We calculated the electronic permittivity, formation energy and band gap of 10 crystals of space group F-43m with PBEsol, using VASP, and collected the results in the table. The mean atomic mass is not a calculated result. It follows directly from the formula. Measured band gaps are usually larger than those calculated with PBEsol.

| crystal | mean atomic mass (u) | electronic relative permittivity | formation energy (eV/atom) | band gap (eV) |
|---|---|---|---|---|
| MgZnAl4S8 | 32 | 6.11 | -1.149 | 2.406 |
| CsKSiF6 | 35 | 1.97 | -3.185 | 7.149 |
| SiGe6O8 | 39 | 4.69 | -1.539 | 2.291 |
| CsLiMoO4 | 43 | 2.57 | -2.225 | 4.445 |
| CsRbNaYCl6 | 54 | 2.79 | -2.169 | 5.056 |
| KBaHfNbO6 | 54 | 5.20 | -3.092 | 2.406 |
| SiSn6O8 | 58 | 5.74 | -1.644 | 1.286 |
| SrZrSnPbO6 | 60 | 5.44 | -2.444 | 3.169 |
| MgZrAlIr | 84 | 19.24 | -0.654 | 0.988 |
| SiPb6O8 | 93 | 5.31 | -1.499 | 2.105 |

In most cases a crystal with a higher electronic permittivity than another has a smaller band gap. One pair that goes against it is SrZrSnPbO6 (electronic permittivity 5.44, band gap 3.169 eV) and SiGe6O8 (electronic permittivity 4.69, band gap 2.291 eV). SrZrSnPbO6 has the higher electronic permittivity, yet its band gap is larger. Among these crystals, CsKSiF6 has the lowest electronic permittivity (1.97) and MgZrAlIr the highest (19.24).